### Values of Young's modulus, bulk modulus and elastic constant C44 in crystals that contain gold

The 16 crystals that contain gold in the table below were calculated with PBEsol in the unnamed plane-wave code, and for each we give the Young's modulus, bulk modulus and elastic constant C44.

| crystal | Young's modulus (GPa) | bulk modulus (GPa) | C44 (GPa) |
|---|---|---|---|
| AlCuAu (half-Heusler) | 8.19 | 121 | 1 |
| Au4SO (P-43m) | 8.89 | 101 | 3 |
| CsAuO (I4/mmm) | 26.33 | 26 | 5 |
| Li3Au (Fm-3m) | 29.45 | 37 | 28 |
| LiCdAuSn (F-43m) | 30.60 | 73 | 30 |
| In2AuP3 (P3m1) | 36.85 | 74 | 5 |
| Au2HgSiTe4 (I-42m) | 42.98 | 55 | 24 |
| InAu2Sn (P-6m2) | 62.24 | 91 | 39 |
| CuAu2Sn3 (P-3m1) | 80.94 | 90 | 42 |
| CuAuSn2 (P-6m2) | 81.82 | 92 | 43 |
| Y2AgAuO4 (P-6m2) | 82.20 | 121 | 9 |
| In2AgAuO4 (P-6m2) | 89.66 | 129 | 14 |
| Al2Au (antifluorite) | 111.14 | 115 | 53 |
| Sc3AuRu2 (P4/mmm) | 152.75 | 142 | 55 |
| Zr2AuRhSn2 (R3m) | 157.92 | 133 | 58 |
| Ta8Au (I4/mmm) | 201.86 | 212 | 89 |

Crystals with a higher Young's modulus tend to have a higher bulk modulus as well, though not necessarily without exceptions. One departure concerns Au2HgSiTe4 and AlCuAu. With 42.98 GPa, Au2HgSiTe4 has a higher Young's modulus than AlCuAu with 8.19 GPa, but its bulk modulus is lower: 55 GPa compared with 121 GPa. In2AuP3 and Au4SO form a further exception. At 36.85 GPa, In2AuP3 has a higher Young's modulus than Au4SO, which reaches 8.89 GPa. Its bulk modulus, however, is lower than that of Au4SO, with 74 GPa against 101 GPa. The bulk modulus is highest for Ta8Au (212 GPa) and lowest for CsAuO (26 GPa).